For 16 crystals of space group Cm, the mean nearest-neighbour distance, density and Young's modulus were calculated with SevenNet-l3i5+D3(BJ) in SevenNet and collected in the table below.

| crystal | mean nearest-neighbour distance (Å) | density (g/cm³) | Young's modulus (GPa) |
|---|---|---|---|
| W3MoSe2S6 | 2.4249 | 7.754 | 76 |
| GeSnBi4Te8 | 3.0322 | 7.514 | 44 |
| WMo2Se3S3 | 2.4473 | 7.177 | 78 |
| Sb6Te6Se2S | 2.9192 | 6.456 | 44 |
| BiSb2AsTe4S2 | 2.7363 | 6.308 | 32 |
| Sc3AlIn2N6 | 2.1682 | 5.792 | 265 |
| AlInO3 | 1.9035 | 5.631 | 154 |
| GaIn5SbAs5 | 2.6047 | 5.527 | 53 |
| ScInO3 | 2.0652 | 5.393 | 108 |
| GaIn7Se8 | 2.6217 | 5.372 | 31 |
| AlGaIn2Sb4 | 2.6983 | 5.326 | 39 |
| AlInSe3 | 2.5101 | 5.228 | 53 |
| Ga3In3Se4S2 | 2.4954 | 4.977 | 32 |
| Mg3Cd3Se2S4 | 2.6340 | 4.909 | 91 |
| Al2GaInSbAs3 | 2.5130 | 4.682 | 65 |
| AlInS3 | 2.3714 | 3.826 | 68 |

Crystals with a higher Young's modulus tended to have a smaller mean nearest-neighbour distance. Not every crystal followed this tendency. Mg3Cd3Se2S4, with a Young's modulus of 91 GPa, had a higher Young's modulus than Ga3In3Se4S2 (32 GPa), yet its mean nearest-neighbour distance of 2.6340 Å was larger than the 2.4954 Å of Ga3In3Se4S2. The Young's modulus ranged from 31 GPa for GaIn7Se8 to 265 GPa for Sc3AlIn2N6.